### Calculated net spin moments per atom, crystals that contain phosphorus

The following table holds net spin moments per atom of 15 crystals that contain phosphorus, as computed with LDA in GPAW. The structures come from an earlier relaxation with PBE, a different method from the one used here. The mean atomic mass is not a calculated result. It follows directly from the formula.

```json
[
  {"crystal": "Mn3Co3AsP2", "structure": "P-62m", "net moment per atom (μB)": 0.984, "mean atomic mass (u)": 53},
  {"crystal": "MnCoP", "structure": "P-62m", "net moment per atom (μB)": 0.953, "mean atomic mass (u)": 48},
  {"crystal": "CoNiPBr", "structure": "P3m1", "net moment per atom (μB)": 0.486, "mean atomic mass (u)": 57},
  {"crystal": "CoNiPCl", "structure": "P3m1", "net moment per atom (μB)": 0.481, "mean atomic mass (u)": 46},
  {"crystal": "CrCo2ReP2", "structure": "Pmn2_1", "net moment per atom (μB)": 0.347, "mean atomic mass (u)": 70},
  {"crystal": "Co2P", "structure": "P-62m", "net moment per atom (μB)": 0.322, "mean atomic mass (u)": 50},
  {"crystal": "CsCrP2Se7", "structure": "C2", "net moment per atom (μB)": 0.273, "mean atomic mass (u)": 73},
  {"crystal": "Li4Fe3MoP4", "structure": "Amm2", "net moment per atom (μB)": 0.193, "mean atomic mass (u)": 35},
  {"crystal": "CeZnCuP2", "structure": "P3m1", "net moment per atom (μB)": 0.176, "mean atomic mass (u)": 66},
  {"crystal": "SrCo2AsP", "structure": "P4/mmm", "net moment per atom (μB)": 0.143, "mean atomic mass (u)": 62},
  {"crystal": "SrCo2P2", "structure": "I4/mmm", "net moment per atom (μB)": 0.137, "mean atomic mass (u)": 53},
  {"crystal": "CeYZn2Cu2P4", "structure": "Pm", "net moment per atom (μB)": 0.081, "mean atomic mass (u)": 61},
  {"crystal": "V2PBr", "structure": "Amm2", "net moment per atom (μB)": 0.000, "mean atomic mass (u)": 53},
  {"crystal": "LuCo3P2", "structure": "P6/mmm", "net moment per atom (μB)": 0.000, "mean atomic mass (u)": 69},
  {"crystal": "TiAlGa2P4", "structure": "Pm", "net moment per atom (μB)": 0.000, "mean atomic mass (u)": 42}
]
```

In this table the net spin moment per atom and the mean atomic mass show no clear relation. Averaged over the 9 crystals that contain cobalt, the net spin moment per atom is 0.428 μB, against 0.120 μB for the rest.